Summary of calculated density and volume per atom in crystals of two elements

For 9 crystals of two elements, the table gives the density and volume per atom. These are calculated values, obtained with RPBE in VASP. Unlike the other columns, the mean atomic mass is taken from the formula rather than calculated.

```
crystal	density (g/cm³)	volume per atom (Å³)	mean atomic mass (u)
ScSi2 (P6/mmm)	3.2	17.4	34
HfN (zinc blende)	10.6	15.0	96
Os3Ge (Cu3Au type)	18.1	14.8	161
SnTe (rock salt)	6.0	34.0	123
MoSi2 (P6_222)	6.2	13.7	51
AlRu (P4/mmm)	7.7	13.8	64
TlBi2 (P6/mmm)	10.2	33.9	207
CdO (wurtzite)	6.0	17.7	64
ZnS (zinc blende)	3.9	21.0	49
```

If you sort the crystals by mean atomic mass, the density mostly increases along with it, though a few crystals break the pattern. The trend does not hold for SnTe and AlRu. With 123 u against 64 u, SnTe has the higher mean atomic mass, and still its density, at 6.0 g/cm³, is lower than that of AlRu, at 7.7 g/cm³. For SnTe the atoms are heavier than for AlRu, but the volume per atom is larger as well, 34.0 Å³ against 13.8 Å³. This extra room is what makes SnTe the less dense crystal.